This table holds calculated maximum shift of a host atom and defect formation energy for 13 point defects in crystals that contain sulfur. The method was PET-OMat-S+D3(BJ), and the program was UPET 0.3.1.

| crystal | crystal structure | defect | max. shift of a host atom (Å) | defect formation energy (eV) |
|---|---|---|---|---|
| ZrTiS4 | P-3m1 | Zr interstitial, +1% biaxial strain in the (0001) plane, cell of 25 atoms | 0.209 | -3.34 |
| Bi4Te3S3 | R3m | S-on-Te antisite (site 2 of 3), cell of 30 atoms | 0.078 | -0.28 |
| WMo3S8 | Pmm2 | W-on-Mo antisite (site 3 of 3), cell of 24 atoms | 0.005 | 0.18 |
| Bi2Sb2Te5S | C2/m | S-on-Sb antisite, cell of 30 atoms | 0.452 | 1.05 |
| W3MoS8 | P-6m2 | Mo interstitial, cell of 49 atoms | 0.961 | 1.95 |
| ZnS | R3m | S vacancy (site 4 of 7), cell of 41 atoms | 0.623 | 2.10 |
| Cd5Se2S3 | R3m | Se vacancy (site 2 of 2), cell of 29 atoms | 0.566 | 2.57 |
| Sn3SeS5 | P3m1 | S-on-Sn antisite (site 1 of 3), cell of 36 atoms | 0.338 | 2.82 |
| ZrS2 | CdI2 type | S vacancy, −4.5% biaxial strain in the (0001) plane, cell of 26 atoms | 0.232 | 2.92 |
| Zn2Cd2SeS3 | P3m1 | Cd vacancy (site 2 of 2), cell of 31 atoms | 0.153 | 3.58 |
| W3MoSe3S5 | Cm | S vacancy (site 3 of 5), cell of 23 atoms | 0.049 | 3.65 |
| MgSc4ZnS8 | F-43m | Zn-on-Sc antisite, cell of 28 atoms | 0.052 | 4.80 |
| MoSeS | P-3m1 | Se-on-Mo antisite, cell of 24 atoms | 0.185 | 5.14 |

In these data, maximum shift of a host atom does not follow defect formation energy in any clear way. The Mo interstitial in W3MoS8 has the largest maximum shift of a host atom in the table, 0.961 Å. The smallest belongs to the W-on-Mo antisite in WMo3S8, with 0.005 Å.